Listed below are 8 crystals that contain oxygen with their band gap and net spin moment per atom, as obtained from HSE06 calculations in the unnamed code. The calculations used structures previously relaxed with rVV10. Mean atomic masses are taken from the formulas, not from the calculations.

| crystal | mean atomic mass (u) | band gap (eV) | net moment per atom (μB) |
|---|---|---|---|
| NiH2O2 (P-3m1) | 18.5 | 4.57 | 0.4 |
| CrAlCl2O2 (Pmm2) | 30.3 | 3.61 | 0.5 |
| CoCuH4O4 (P-1) | 19.1 | 3.10 | 0.4 |
| FeNiH4O4 (P2/m) | 18.3 | 2.59 | 0.6 |
| FeH2O2 (P-3m1) | 18.0 | 2.57 | 0.8 |
| MnFeH4O4 (P2/m) | 17.9 | 2.48 | 0.9 |
| MnCrAl2Cl4O4 (Fmm2) | 30.6 | 1.83 | 0.6 |
| NiO (P4/nmm) | 37.3 | 0.00 | 0.8 |

Where the band gap is larger, the net spin moment per atom is mostly smaller. Against the trend, FeH2O2, although its band gap (2.57 eV) is larger than that of MnCrAl2Cl4O4 (1.83 eV), has a net spin moment per atom of 0.8 μB, which is larger than the 0.6 μB of MnCrAl2Cl4O4. Averaged over the 3 crystals that contain iron, the net spin moment per atom is 0.8 μB. Over the others it is 0.5 μB. For FeNiH4O4 and FeH2O2, the band gap is 2.59 eV and 2.57 eV respectively, nearly the same, whereas the net spin moment per atom is 0.6 μB and 0.8 μB. Not all of the crystals listed are necessarily obtainable, and calculations of this kind cannot decide this. Some exist only on paper.